## A table of crystals of three elements with their volume per atom, density and formation energy

Below are 16 crystals of three elements. Their volume per atom, density and formation energy come from PBEsol calculations carried out in the unnamed code.

| crystal | volume per atom (Å³) | density (g/cm³) | formation energy (eV/atom) |
|---|---|---|---|
| GeSn2Pb2 (Imm2) | 34.87 | 6.900 | 0.1943 |
| ZnCd3Te4 (P-43m) | 32.49 | 5.832 | -0.3805 |
| In2SnPb (I-42d) | 27.67 | 8.335 | 0.0583 |
| Sn3Se2S (C2/m) | 25.43 | 5.944 | -0.4494 |
| AlAgSe2 (Pm) | 22.16 | 5.486 | -0.2160 |
| Sc6Al2O (Fm-3m) | 18.59 | 3.371 | -0.9508 |
| HfTaCu2 (P-6m2) | 15.69 | 12.877 | 0.2604 |
| TiTa2Al9 (Fmmm) | 15.58 | 5.796 | -0.3577 |
| Fe3Mo3Sn2 (P-6m2) | 15.26 | 9.421 | 0.1480 |
| WSiGe (F222) | 14.14 | 11.138 | -0.0798 |
| HfCoSi2 (Pmmm) | 13.63 | 8.942 | -0.4517 |
| Zr3Ge3N8 (Imm2) | 12.13 | 5.902 | -0.6964 |
| YNbO4 (P2/c) | 12.02 | 5.659 | -3.2504 |
| MgZn4O5 (I-4) | 11.78 | 5.155 | -1.7000 |
| TaVO5 (P-1) | 11.02 | 6.712 | -2.5693 |
| Mg4ZnO5 (C2/m) | 9.42 | 4.275 | -2.4903 |

HfTaCu2 has the highest density in the table, 12.877 g/cm³, and Sc6Al2O the lowest, 3.371 g/cm³. A higher density tends to go with a higher formation energy in this table. For TaVO5 and AlAgSe2, the density is 6.712 g/cm³ and 5.486 g/cm³, and the formation energy is -2.5693 eV/atom and -0.2160 eV/atom. Here the crystal with the higher density has the lower formation energy, against the tendency. The 5 crystals that contain oxygen have a mean density of 5.034 g/cm³, the others one of 7.870 g/cm³.